### Crystals that contain nitrogen: calculated formation energy, static permittivity and bulk modulus

Calculations were carried out with VASP at the PBE level for 9 crystals that contain nitrogen. The formation energy, static permittivity and bulk modulus obtained are listed below.

| crystal | structure | formation energy (eV/atom) | static relative permittivity | bulk modulus (GPa) |
|---|---|---|---|---|
| Si3Ge2SnN8 | Pm | -0.4149 | 10 | 154 |
| AlGa2N3 | P3m1 | -0.7750 | 10 | 179 |
| Al2GaB2N5 | R3m | -0.7910 | 11 | 225 |
| Al3InN4 | P-43m | -0.9601 | 10 | 173 |
| Al2GaN3 | P3m1 | -1.0896 | 9 | 186 |
| Si3N4 | P6_3/m | -1.0982 | 8 | 235 |
| BN | wurtzite | -1.1930 | 7 | 373 |
| Sc2AlGaN4 | Pm | -1.2454 | 13 | 150 |
| ScN | zinc blende | -1.6145 | 13 | 141 |

Where the static permittivity is higher, the bulk modulus is mostly lower. Not every pair fits. For Al2GaB2N5 the static permittivity is 11 and the bulk modulus is 225 GPa. For Si3Ge2SnN8 they are 10 and 154 GPa. The bulk modulus of Al2GaB2N5 is higher, although its static permittivity is higher. The highest bulk modulus in the table is found for BN (373 GPa), and the lowest for ScN (141 GPa).